Results for crystals that contain chromium: maximum atomic spin moment and mean nearest-neighbour distance

The table below gives the maximum atomic spin moment and mean nearest-neighbour distance of 17 crystals that contain chromium, as calculated with PBEsol in VASP 6.6.1.

| crystal | structure | max. spin moment of an atom (μB) | mean nearest-neighbour distance (Å) |
|---|---|---|---|
| VZnCrO4 | Imma | 2.6 | 1.9568 |
| Ti3Cr2MoN6 | P-6 | 0.4 | 1.9734 |
| Cr4C3N | Pm-3m | 1.5 | 2.0244 |
| LaCrO3 | Pnma | 2.7 | 2.0559 |
| NbCrMoN3 | Imm2 | 2.5 | 2.0691 |
| TaCrC2 | R-3m | 1.7 | 2.1155 |
| Zr2Ti2CrN5 | Immm | 2.5 | 2.1334 |
| ZrHfCr2C2N2 | P3m1 | 1.7 | 2.1350 |
| Ta4CrC5 | R-3m | 1.7 | 2.1747 |
| Li3CrS4 | P-43m | 1.0 | 2.2299 |
| ZnCr2S4 | spinel | 2.8 | 2.3317 |
| MnCrAs2 | Pmc2_1 | 2.0 | 2.3566 |
| MnCrSbP | P3m1 | 2.4 | 2.4258 |
| Cr3FeAs4 | P2/m | 2.4 | 2.4411 |
| CrGa4 | Immm | 2.0 | 2.4492 |
| MgCrSi | C2 | 0.5 | 2.4955 |
| CrFeCu4Ge2 | R-3m | 3.3 | 2.5091 |

Within this table, the maximum atomic spin moment gives no clear indication of the mean nearest-neighbour distance. The maximum atomic spin moment is largest for CrFeCu4Ge2 (3.3 μB) and smallest for Ti3Cr2MoN6 (0.4 μB). It should be kept in mind that these calculations do not establish whether every crystal listed can be made. Some are known only on paper.